All values in the table were calculated with PBE using the unnamed plane-wave code. They cover the density of states near the Fermi level, work function and surface energy of 10 films with (001) faces that contain aluminium.

| crystal | crystal structure | film | DOS within 0.2 eV of the Fermi level (states/eV per atom) | work function (eV) | surface energy (J/m²) |
|---|---|---|---|---|---|
| AlCu3(001) | Pmmn | 9.1 Å | 0.334 | 4.5 | 1.281 |
| AlCo(001) | P2_13 | 11.5 Å | 1.130 | 4.5 | 2.141 |
| AlCu(001) | C2/m | 13.0 Å | 0.258 | 4.4 | 1.013 |
| Al4Ni3(001) | C2/m | 13.7 Å | 0.516 | 4.4 | 1.392 |
| Al(001) | fcc | 8.1 Å | 0.436 | 4.3 | 0.995 |
| MnCrAlSb(001) | P2_1 | 9.9 Å | 0.780 | 4.2 | 0.934 |
| Mn2AlSb(001) | P2_1 | 14.8 Å | 0.634 | 4.1 | 0.997 |
| Al6Co(001) | C2/m | 12.7 Å | 0.444 | 4.0 | 0.940 |
| Al2Cu2Pt(001) | C2/m | 13.4 Å | 0.295 | 3.8 | 1.437 |
| Al2Co(001) | I4/mmm | 8.3 Å | 1.094 | 3.3 | 1.675 |

In the table, AlCu(001) has the lowest density of states near the Fermi level, 0.258 states/eV per atom, and AlCo(001) the highest, 1.130 states/eV per atom. No systematic dependence of the surface energy on the density of states near the Fermi level is apparent.